**Density, Debye temperature and Poisson's ratio of crystals of three elements**

Below are 19 crystals of three elements. For each one the density, Debye temperature and Poisson's ratio were calculated with SevenNet-l3i5, using SevenNet.

```
crystal          structure  density (g/cm³)  elastic Debye temperature (K)  Poisson's ratio
NbAlO4              I4_1/a              5.1                            436           0.4117
Ta6HgSn               Pm-3             15.5                            192           0.4102
AlCoNi        half-Heusler              6.0                            313           0.4032
ZrHf3O8               C2/c              9.2                            317           0.3855
ZrVC                   R3m              6.1                            387           0.3588
CdSnN2                P3m1              6.5                            305           0.3559
Nb3VO8                Pmmm              5.3                            490           0.3493
TiGeC2                P3m1              4.7                            505           0.3493
TiAlN2               P-4m2              3.7                            636           0.3489
CsRbGa6                 Cm              5.0                            155           0.3475
AlInS3                 R32              3.9                            331           0.3473
CdPb2Te3             P-3m1              7.6                            146           0.3353
Mn2FeNi               P2/m              8.7                            497           0.3134
Si5Ge6Pb                Cm              4.6                            299           0.2949
HfPbO3    cubic perovskite             10.0                            391           0.2869
ZrHfS4              P2_1/m              5.4                            313           0.2868
TiVC2                 Imma              5.3                            847           0.2414
Hf2TaC3              P-3m1             13.1                            515           0.2387
B4BiP3                Amm2              5.2                            596           0.2034
```

Sort the crystals by Debye temperature. The density then rises and falls without a clear trend. Of all the crystals, Ta6HgSn has the highest density. It is 15.5 g/cm³. At the other end stands TiAlN2, with 3.7 g/cm³.